# A comparison of lattice parameter a and bulk modulus across crystals with the Heusler structure

This table summarises the lattice parameter a and bulk modulus of 12 crystals with the Heusler structure. The values are not measured but were calculated with HSE06 in the unnamed code.

```
crystal	a (Å)	bulk modulus (GPa)
TaW2Mo	6.37	286.11
LiIr2Si	5.75	262.41
TaNbW2	6.44	259.07
V2FeW	5.91	251.55
TiTaW2	6.39	229.30
FeCo2Ge	5.72	196.98
Al2NiPt	5.95	186.96
Al2CuIr	5.98	182.75
Al2CoNi	5.75	151.58
Al2NiCu	5.83	148.22
FeCo2Pb	6.13	105.09
MgScCu2	6.41	78.47
```

In these data, knowledge of the bulk modulus gives little indication of the lattice parameter a. The bulk modulus is highest for TaW2Mo, at 286.11 GPa, and lowest for MgScCu2, at 78.47 GPa.